# Calculated Poisson's ratio, elastic constant C11, refractive index at 193 nm and bulk modulus of crystals that contain magnesium

The table lists the Poisson's ratio, elastic constant C11, refractive index at 193 nm and bulk modulus of 7 crystals that contain magnesium. The values were calculated with r2SCAN in VASP 6.6.1.

| crystal | Poisson's ratio | C11 (GPa) | refractive index at 193 nm | bulk modulus (GPa) |
|---|---|---|---|---|
| MgO (rock salt) | 0.182 | 321 | 1.957 | 171.2 |
| Mg3BN3 (P4/mmm) | 0.297 | 300 | 2.312 | 126.5 |
| MgSiP2 (I-42d) | 0.293 | 131 | 1.830 | 80.0 |
| MgSe (rock salt) | 0.216 | 126 | 2.135 | 67.1 |
| MgGeP2 (I-42d) | 0.288 | 114 | 1.748 | 72.5 |
| MgSiAs2 (I-42d) | 0.289 | 107 | 1.616 | 66.3 |
| MgPbP2 (I-42d) | 0.300 | 75 | 1.516 | 54.8 |

The elastic constant C11 and the refractive index at 193 nm tend to rise together. A higher elastic constant C11 usually goes with a higher refractive index at 193 nm. MgO and Mg3BN3 are an exception. MgO has the higher elastic constant C11 (321 GPa against 300 GPa). Yet its refractive index at 193 nm is lower, at 1.957 against 2.312.

The table holds 3 crystals that contain phosphorus. The mean refractive index at 193 nm is 1.698 for these and 2.005 for the rest. Mg3BN3 has the highest refractive index at 193 nm in the table (2.312). The lowest belongs to MgPbP2 (1.516).